## Mean nearest-neighbour distance, density and formation energy across crystals that contain cadmium

Using MACE and MACE-MPA-0, the mean nearest-neighbour distance, density and formation energy were calculated for 11 crystals that contain cadmium, as listed in the table below. Keep in mind that the mean atomic mass comes straight from the formula, not from the calculations.

\begin{tabular}{lrrrr}
\hline
crystal & mean nearest-neighbour distance (Å) & density (g/cm³) & formation energy (eV/atom) & mean atomic mass (u) \\
\hline
CdPt5As (P4/mmm) & 2.62 & 16.553 & -0.25 & 166.1 \\
InCd2Pd (F-43m) & 2.96 & 9.314 & -0.15 & 111.5 \\
MgZn3Cd2O6 (Pm) & 2.09 & 6.452 & -1.50 & 45.1 \\
ZnCd2Hg3Te6 (P1) & 2.80 & 6.446 & -0.34 & 138.1 \\
ZrCdSeO2 (P4/mmm) & 2.38 & 5.462 & -1.86 & 62.9 \\
Ba4Zn3CdSe4O4 (Pm) & 2.32 & 5.410 & -1.67 & 77.4 \\
Ca2Cd2SO3 (P4/mmm) & 2.34 & 4.899 & -1.77 & 48.1 \\
Mg8ZnCdO10 (P2/m) & 2.13 & 4.373 & -2.50 & 26.6 \\
RbK3Cd4Cl12 (Im-3m) & 2.85 & 3.050 & -1.54 & 53.9 \\
Mg14CdSb (P-6m2) & 3.15 & 2.625 & -0.05 & 35.9 \\
Li4CdP2 (R-3m) & 2.48 & 2.498 & -0.54 & 28.9 \\
\hline
\end{tabular}

The mean nearest-neighbour distance mostly rises along with the formation energy. It does not hold for MgZn3Cd2O6 and ZrCdSeO2. Here the crystal with the higher formation energy, MgZn3Cd2O6 (-1.50 eV/atom against -1.86 eV/atom), is also the one whose mean nearest-neighbour distance is smaller (2.09 Å against 2.38 Å). The same break in the trend shows up for CdPt5As and RbK3Cd4Cl12. Although CdPt5As has the higher formation energy of the two (-0.25 eV/atom versus -1.54 eV/atom), its mean nearest-neighbour distance (2.62 Å) is smaller than that of RbK3Cd4Cl12 (2.85 Å). The largest mean nearest-neighbour distance belongs to Mg14CdSb, and the smallest to MgZn3Cd2O6.